**Computed maximum zone-centre phonon frequency without LO shift, mean nearest-neighbour distance and shear modulus: crystals of space group R-3m**

In this example we computed the maximum zone-centre phonon frequency without LO shift, mean nearest-neighbour distance and shear modulus of 13 crystals of space group R-3m. Every calculation used PET-OMAD-S+D3(BJ) and was run in UPET 0.3.1.

```
crystal   max. phonon at Γ, no LO shift (cm⁻¹)  mean nearest-neighbour distance (Å)  shear modulus (GPa)
Si3Ge3N8                                   923                                1.872               208.68
YScAl2N4                                   725                                2.135               141.95
Sc5Al2N7                                   715                                2.147               160.15
Sc6AlN7                                    692                                2.179               169.66
Sc6GaN7                                    677                                2.191               145.81
YSc6N7                                     667                                2.236               167.29
YScGa2N4                                   655                                2.186                78.30
Sc3In2N5                                   648                                2.243               130.18
Y3Sc2N5                                    614                                2.316               137.14
YInN2                                      565                                2.353                93.79
Sb2S3                                      293                                2.679                22.62
As2Te2Se                                   213                                2.776                24.91
Sb2Se3                                     205                                2.807                23.17
```

- Of all the crystals, Si3Ge3N8 had the highest shear modulus (208.68 GPa), while Sb2S3 had the lowest (22.62 GPa).
- As a rule, a higher shear modulus went along with a higher maximum zone-centre phonon frequency without LO shift in this table. The rule was a tendency, and it had exceptions.
- The trend breaks for YSc6N7 and YScAl2N4. Although the shear modulus of YSc6N7 is higher (167.29 GPa, compared with 141.95 GPa for YScAl2N4), the maximum zone-centre phonon frequency without LO shift of YSc6N7 is lower (667 cm⁻¹, compared with 725 cm⁻¹).
- Averaged over the 10 crystals that contain nitrogen, the shear modulus was 143.29 GPa. Averaged over the others, it was 23.57 GPa.